Overview of electron affinity and minimum direct gap in films that contain silicon

The values below are electron affinity and minimum direct gap of 9 films that contain silicon, computed with PBEsol+D3(BJ) as implemented in GPAW. A prior relaxation with PBE provided the crystal structures for these calculations.

```
crystal        crystal structure                   film  electron affinity (eV)  minimum direct gap (eV)
ZnSiN2(11-20)                R3m                  4.6 Å                    4.61                      1.4
SiO2(0001)                P3_221                 11.0 Å                    4.73                      3.7
SnSiO4(010)                 Cmmm                  9.8 Å                    5.85                      1.2
SiPbC2(11-20)                R3m                  3.4 Å                    4.31                      0.7
MgSiO3(001)                 C2/c                  5.0 Å                    2.62                      3.2
SiC(10-10)                P6_3mc        5.4 Å, H-capped                    1.84                      3.2
SiGeO4(100)                 Cmmm                  6.1 Å                    5.17                      2.9
SiS2(110)                  I-42d                 14.0 Å                    4.33                      2.5
Si2SO3(100)                    –  8 Å, S at the surface                    3.77                      1.4
```

Of all entries, SiO2(0001) has the largest minimum direct gap, 3.7 eV, and SiPbC2(11-20) the smallest, 0.7 eV. The electron affinity does not follow the minimum direct gap in any clear way here.